Calculations with PBE, run in GPAW, supplied the longitudinal speed of sound, minimum optical phonon frequency and Poisson's ratio of the 13 crystals that contain phosphorus collected in the table below.

```
crystal       structure  longitudinal speed of sound (km/s)  min. optical phonon at Γ (cm⁻¹)  Poisson's ratio
LiPSe2             C2/m                               3.074                             51.2             0.22
CuPbPF           P4/mmm                               3.650                            -98.1             0.29
K2Ca2AsP           P4mm                               4.114                             46.0             0.30
KNa2PS4           I-42m                               4.206                             67.2             0.32
ZnSnAsP              Cc                               4.653                             69.0             0.25
AlIn2As2P         I-4m2                               4.697                             59.3             0.27
Li3LaAsP           P3m1                               5.268                            104.8             0.20
Al2SbP             P3m1                               5.627                             69.0             0.26
Al2SbP            P-4m2                               5.718                             98.4             0.26
ZrCoP      half-Heusler                               6.554                            257.3             0.29
Al2AsP            P-4m2                               6.654                            120.4             0.26
TiNbP2             Imm2                               7.206                            173.4             0.27
Al2PN            Pmc2_1                               8.789                            135.1             0.28
```

Of all the crystals listed, ZrCoP has the highest minimum optical phonon frequency, namely 257.3 cm⁻¹, and CuPbPF the lowest, namely -98.1 cm⁻¹. There is a general trend linking the two properties. Crystals whose longitudinal speed of sound is higher mostly have a minimum optical phonon frequency that is higher too. The trend does not always hold. Al2PN has a higher longitudinal speed of sound than ZrCoP (8.789 km/s against 6.554 km/s), yet its minimum optical phonon frequency is lower: 135.1 cm⁻¹ compared with 257.3 cm⁻¹. Any negative value among the phonon frequencies in the table should be read as an imaginary frequency. Such a frequency signals that the structure cannot remain stable in the form shown.